We calculate the minimum optical phonon frequency and formation energy of 7 crystals that contain silver. We use r2SCAN and run the calculations in GPAW 26.7.0. The table below shows the results.

| crystal | min. optical phonon at Γ (cm⁻¹) | formation energy (eV/atom) |
|---|---|---|
| CuAgSe (Cmcm) | 18.67 | −0.11 |
| Li2AgSb (Heusler) | 53.43 | −0.43 |
| AgBiSe2 (R-3m) | 60.56 | −0.32 |
| AlCuAgPd (F-43m) | 133.36 | −0.32 |
| Ag3SBr (R3) | 47.85 | −0.28 |
| MgAg (Cmcm) | 44.89 | −0.15 |
| LiAgSe (half-Heusler) | 112.31 | −0.63 |

The formation energy ranges from −0.63 eV/atom for LiAgSe to −0.11 eV/atom for CuAgSe. As a rule, a higher minimum optical phonon frequency comes with a lower formation energy. The rule is a tendency, not a law. Li2AgSb has a minimum optical phonon frequency of 53.43 cm⁻¹ and a formation energy of −0.43 eV/atom. AlCuAgPd has a higher minimum optical phonon frequency, 133.36 cm⁻¹. Its formation energy, −0.32 eV/atom, is nonetheless higher. This pair goes against the trend.